Using MACE with MACE-MPA-0, the elastic constant C44, elastic constant C11 and minimum optical phonon frequency were calculated for 8 crystals of space group R3 that contain oxygen, and the table below gives the values.

<table>
<tr><th>crystal</th><th>C44 (GPa)</th><th>C11 (GPa)</th><th>min. optical phonon at Γ (cm⁻¹)</th></tr>
<tr><td>RbNiP3O9</td><td>34.92</td><td>78.6</td><td>60.1</td></tr>
<tr><td>Li2TiWO6</td><td>53.29</td><td>195.3</td><td>141.9</td></tr>
<tr><td>TiRu2BiO6</td><td>32.14</td><td>220.4</td><td>88.6</td></tr>
<tr><td>Mn2FeSnO6</td><td>12.56</td><td>226.6</td><td>138.4</td></tr>
<tr><td>LaY2ScO6</td><td>59.35</td><td>242.6</td><td>124.2</td></tr>
<tr><td>AlFe2BiO6</td><td>54.91</td><td>262.4</td><td>105.1</td></tr>
<tr><td>ScGaO3</td><td>49.96</td><td>296.3</td><td>128.8</td></tr>
<tr><td>MgCdGe2O6</td><td>53.27</td><td>315.0</td><td>129.4</td></tr>
</table>

With 141.9 cm⁻¹, Li2TiWO6 shows the highest minimum optical phonon frequency of the set, whereas RbNiP3O9, at 60.1 cm⁻¹, shows the lowest minimum optical phonon frequency. No clear relation between minimum optical phonon frequency and elastic constant C11 appears in this table.